The table below lists the formation energy, density of states near the Fermi level and lattice parameter a of 9 crystals of space group P4/mmm that contain nickel, which I calculated with optB88-vdW in VASP 6.6.1.

| crystal | formation energy (eV/atom) | DOS within 0.2 eV of the Fermi level (states/eV per atom) | a (Å) |
|---|---|---|---|
| Fe2CoNi | 0.000 | 1.054 | 3.62 |
| Ni6PdPt | -0.018 | 1.654 | 3.65 |
| MnNi6Pt | -0.063 | 1.566 | 3.60 |
| FeNi6Pt | -0.065 | 1.285 | 3.60 |
| Al3NiAg2 | -0.225 | 0.289 | 2.96 |
| Al3NiCu2 | -0.341 | 0.237 | 2.92 |
| GaNi5P | -0.423 | 0.200 | 3.61 |
| Al3NiRu2 | -0.684 | 0.575 | 3.00 |
| Al3NiRh2 | -0.926 | 0.432 | 2.98 |

At one end of the range in formation energy stands Fe2CoNi with 0.000 eV/atom, at the other Al3NiRh2 with -0.926 eV/atom. On the whole, crystals with a higher density of states near the Fermi level also have a higher formation energy, though the rule is not strict. Compare MnNi6Pt and Fe2CoNi. The density of states near the Fermi level is 1.566 states/eV per atom for MnNi6Pt and 1.054 states/eV per atom for Fe2CoNi, the formation energy -0.063 eV/atom and 0.000 eV/atom. Here the crystal with the higher density of states near the Fermi level has the lower formation energy, contrary to the trend. The mean formation energy is -0.544 eV/atom for the 4 crystals that contain aluminium and -0.114 eV/atom for all others.